# Crystals of space group P4/nmm: computed volume per atom and density

Using VASP at the r2SCAN level, we obtain the volume per atom and density of 11 crystals of space group P4/nmm, listed in the table.

```
crystal   volume per atom (Å³)  density (g/cm³)
ZnSbAsO                   17.0             6.78
SiSnSe                    22.7             5.52
In2SbAs                   25.7             6.88
AlAu                      16.7            11.11
SrBiSb                    36.4             6.36
CaCuAs                    19.5             5.08
NbAg                      17.7             9.41
LiBe2Ge2                  14.4             3.94
NbSiP                     15.2             5.55
WO3                       14.0             6.87
ZrCuSiAs                  16.2             6.61
```

- In this table the density and the volume per atom show no clear relation.
- Density in g/cm³ is 1.6605 times the ratio of mean atomic mass, in u, to volume per atom, in Å³.
- The density barely separates In2SbAs (6.88 g/cm³) from WO3 (6.87 g/cm³), while the volume per atom does: 25.7 Å³ against 14.0 Å³.
- SrBiSb has the largest volume per atom in the table (36.4 Å³), and WO3 has the smallest volume per atom (14.0 Å³).
- Grouping the 3 crystals that contain antimony gives a mean volume per atom of 26.4 Å³. Outside this group the mean is 17.1 Å³.